**Calculated Poisson's ratio and bulk modulus of crystals of two elements**

We calculated the Poisson's ratio and bulk modulus of 11 crystals of two elements with PET-OMAD-S, using UPET 0.3.1, and the results are collected in the following table. The mean atomic mass is not a calculated quantity but follows directly from the chemical formula.

| crystal | structure | Poisson's ratio | mean atomic mass (u) | bulk modulus (GPa) |
|---|---|---|---|---|
| SiPb2 | Imm2 | 0.3402 | 147.5 | 37.3 |
| NbAg3 | Fm-3m | 0.3972 | 104.1 | 140.8 |
| LiH | P6_3/mmc | 0.2833 | 4.0 | 28.6 |
| Li3Zn | Fm-3m | 0.3453 | 21.5 | 25.1 |
| PdGe | Pnma | 0.3483 | 89.5 | 135.3 |
| NbW | CsCl type | 0.3678 | 138.4 | 216.4 |
| AlPb3 | Cu3Au type | 0.4098 | 162.1 | 43.3 |
| ZnCu | CsCl type | 0.3830 | 64.5 | 122.6 |
| IrPb | R-3m | 0.4203 | 199.7 | 141.1 |
| BiSe3 | P4/mmm | 0.3799 | 111.5 | 69.5 |
| As2Se5 | Fdd2 | 0.1204 | 77.8 | 6.0 |

For most of the crystals, a higher bulk modulus goes together with a higher Poisson's ratio. One departure from the trend involves NbW and AlPb3: NbW has the higher bulk modulus of the two (216.4 GPa versus 43.3 GPa) but the lower Poisson's ratio (0.3678 versus 0.4098).